# Crystals that contain arsenic: mean nearest-neighbour distance, density and maximum zone-centre phonon frequency without LO shift

The following table gives calculated values for the mean nearest-neighbour distance, density and maximum zone-centre phonon frequency without LO shift of 18 crystals that contain arsenic. All values come from PET-OMat-S calculations performed in UPET 0.3.1.

```
crystal,structure,mean nearest-neighbour distance (Å),density (g/cm³),"max. phonon at Γ, no LO shift (cm⁻¹)"
MnAgAs,P4/nmm,2.590,7.53,188.2
ZrPd7As2,I4/mmm,2.618,9.68,204.4
Cu2SiAsP,P4mm,2.486,5.30,230.0
MgSnAs2,I-42d,2.648,4.25,273.1
Na2PdAs2,Cmcm,2.731,4.31,276.4
GaCuAsCl,I2_12_12_1,2.407,4.40,290.1
AlIn7Sb2As6,Pm,2.654,5.19,314.3
Ga4As3P,Amm2,2.441,4.81,323.0
AlCoAgAs,Pm,2.437,7.12,323.3
Na4Co4As3P,Pmm2,2.505,4.65,358.5
Ga6AsP5,C222,2.393,4.21,362.0
ScNb2AsS4,P-3m1,2.507,4.50,421.5
Al2InAs2N,Imm2,2.276,4.55,442.3
AlBSbAs,P3m1,2.325,4.70,557.7
AlFeAs2O6,R3m,1.862,4.35,755.8
B2AsN,P-4m2,1.792,4.72,804.9
Al6AsN5,P3m1,1.950,3.38,810.9
Li2AsH2Cl,Pmm2,1.957,2.12,2138.9
```

At the upper end of the range of maximum zone-centre phonon frequencies without LO shift stands Li2AsH2Cl with 2138.9 cm⁻¹, and at the lower end MnAgAs with 188.2 cm⁻¹. As a rule, those crystals whose maximum zone-centre phonon frequency without LO shift is higher have a mean nearest-neighbour distance that is smaller. Not every crystal fits. ScNb2AsS4 has a higher maximum zone-centre phonon frequency without LO shift than GaCuAsCl (421.5 cm⁻¹ against 290.1 cm⁻¹), but a larger mean nearest-neighbour distance (2.507 Å against 2.407 Å).